For 9 crystals with the bcc structure, the lattice parameter a and density were calculated with GPAW at the RPBE level. The results are given in the table.

```json
[
  {"crystal": "Ni", "a (Å)": 2.8254, "density (g/cm³)": 8.642},
  {"crystal": "W", "a (Å)": 3.1948, "density (g/cm³)": 18.724},
  {"crystal": "Nb", "a (Å)": 3.3217, "density (g/cm³)": 8.418},
  {"crystal": "Mo", "a (Å)": 3.1729, "density (g/cm³)": 9.976},
  {"crystal": "Sb", "a (Å)": 3.8103, "density (g/cm³)": 7.310},
  {"crystal": "Ta", "a (Å)": 3.3393, "density (g/cm³)": 16.138},
  {"crystal": "V", "a (Å)": 3.0284, "density (g/cm³)": 6.091},
  {"crystal": "Fe", "a (Å)": 2.8686, "density (g/cm³)": 7.857},
  {"crystal": "Ru", "a (Å)": 3.0676, "density (g/cm³)": 11.645}
]
```

Within this table, the density shows no recognisable trend with the lattice parameter a.